This table collects calculated density of states near the Fermi level and change in volume per atom for 8 point defects in crystals that contain copper. The calculations used r2SCAN and were carried out in the unnamed code.

<table>
<tr><th>crystal</th><th>crystal structure</th><th>defect</th><th>DOS within 0.4 eV of the Fermi level (states/eV per atom)</th><th>change in volume (%)</th></tr>
<tr><td>Al2Cu</td><td>I4/mcm</td><td>25% Na</td><td>0.3</td><td>9.729</td></tr>
<tr><td>Cu</td><td>fcc</td><td>In-doped, cell of 27 atoms</td><td>0.3</td><td>3.079</td></tr>
<tr><td>Cu3AsS4</td><td>I-42m</td><td>Sn-doped, cell of 32 atoms</td><td>0.3</td><td>1.550</td></tr>
<tr><td>Ba2CuO3</td><td>Immm</td><td>16.7% N</td><td>0.3</td><td>0.902</td></tr>
<tr><td>CuPt</td><td>R-3m</td><td>Ag-doped, cell of 32 atoms</td><td>0.5</td><td>0.384</td></tr>
<tr><td>CaCuO2</td><td>P4/mmm</td><td>N-doped, cell of 32 atoms</td><td>0.3</td><td>0.339</td></tr>
<tr><td>KCu4S3</td><td>P4/mmm</td><td>Ba-doped, cell of 32 atoms</td><td>0.4</td><td>-0.466</td></tr>
<tr><td>HfCu2P2</td><td>P-3m1</td><td>Ta-doped, cell of 30 atoms</td><td>0.2</td><td>-0.943</td></tr>
</table>

The data give no clear connection between change in volume per atom and density of states near the Fermi level. Of the crystals in the table, Al2Cu with 25% Na has the largest change in volume per atom, at 9.729 %, and Ta-doped HfCu2P2 has the smallest change in volume per atom, at -0.943 %.